The table below lists the maximum gap near the Fermi level, change in volume per atom and distance to the site's neighbours of 12 silicon-doped crystals, all calculated with PBEsol in the unnamed code.

```
crystal     crystal structure                                                              defect  max. gap near the Fermi level (eV)  change in volume (%)  mean distance to neighbours (Å)
Al3GaO6                    Cm                                          Si-doped, cell of 30 atoms                               3.483                 0.860                            1.838
Ta2O5                    Cmmm                                          Si-doped, cell of 28 atoms                               1.813                 2.593                            1.719
AlGa5As3P3                 Cm                                          Si-doped, cell of 36 atoms                               0.880                -0.212                            2.368
CaGe2O5                  Pbam                                          Si-doped, cell of 32 atoms                               3.024                -1.509                            1.757
GaInF6                    R-3                                          Si-doped, cell of 32 atoms                               4.138                -0.152                            1.719
Ba3BPO3              P6_3/mmc                                          Si-doped, cell of 48 atoms                               0.943                 0.279                            3.438
MgSe                rock salt                                          Si-doped, cell of 54 atoms                               0.486                 0.318                            2.751
AlGaO3                     Cm                                          Si-doped, cell of 30 atoms                               2.955                -0.285                            1.828
AlInAsP                   R3m  Si-doped, +3% biaxial strain in the (0001) plane, cell of 28 atoms                               0.772                 0.372                            2.531
CdGeP2                  I-42d                                          Si-doped, cell of 32 atoms                               0.640                 0.463                            2.465
Al6Ge5                   R-3c                                          Si-doped, cell of 44 atoms                               0.203                -0.179                            2.537
ZnGeO3                    R3c                                          Si-doped, cell of 40 atoms                               1.832                -1.448                            1.833
```

Splitting the table, the 4 crystals that contain phosphorus average 2.700 Å in distance to the site's neighbours, and the rest average 1.998 Å. Where the maximum gap near the Fermi level is larger, the distance to the site's neighbours is mostly smaller, though not in every case. Si-doped Al3GaO6 goes against this: its maximum gap near the Fermi level is larger than that of Si-doped Ta2O5 (3.483 eV against 1.813 eV), yet its distance to the site's neighbours is larger (1.838 Å against 1.719 Å).